Calculated energy above the bulk and effective electron mass of 9 single layers. Method PBE+D3, program CP2K.

```
crystal    energy above the bulk (J/m²)  electron mass (mₑ)
Ge2CO2                              0.4               0.325
ZnSn3O4                             0.4               0.664
BiSbTe2Se                           0.4               0.099
BiSbTe3                             0.3               0.097
PbO                                 0.3               0.373
SnSe2                               0.3               0.328
GaInTeSe                            0.3               0.157
Cd2SbPS6                            0.3               0.225
GaTe                                0.3               0.108
```

Effective electron mass and energy above the bulk show no clear relation in this table. ZnSn3O4 has the largest effective electron mass (0.664 mₑ), and BiSbTe3 has the smallest effective electron mass (0.097 mₑ).